Screening crystals of space group C2/m by densities of states near the Fermi level

This screening covered 17 crystals of space group C2/m. Their densities of states near the Fermi level were computed with r2SCAN in the unnamed plane-wave code and are collected in the table. The atomic positions and cell shapes had already been relaxed with PBE, not with the method used for these calculations. Unlike the other columns, the mean atomic mass comes from the formula alone, not from the calculations.

```
crystal     mean atomic mass (u)  DOS within 0.2 eV of the Fermi level (states/eV per atom)
BaSrPd4Bi4                148.66                                                       0.50
BaSrPd4Sb4                113.77                                                       0.44
BaSrPd4As4                 95.03                                                       0.44
CoMo2S4                    54.15                                                       0.39
BaSrPd4P4                  77.45                                                       0.39
Hf3Ti2N5                   70.12                                                       0.39
CsYZn8                     74.49                                                       0.37
Hg2PdPt                   175.67                                                       0.37
CoNiPd2O4                  49.31                                                       0.35
NaY2ScS4                   46.75                                                       0.34
Nb4AlN5                    46.86                                                       0.33
HfNbN2                     74.85                                                       0.33
Cu3AuSn4                  107.81                                                       0.32
CaLaCu4Ge4                 72.37                                                       0.32
KYAg8                      99.10                                                       0.31
Ga3Pd7                     95.41                                                       0.28
TaWSi2Ge2                  94.37                                                       0.25
```

Across the table, the mean atomic mass does not follow the density of states near the Fermi level in any obvious way.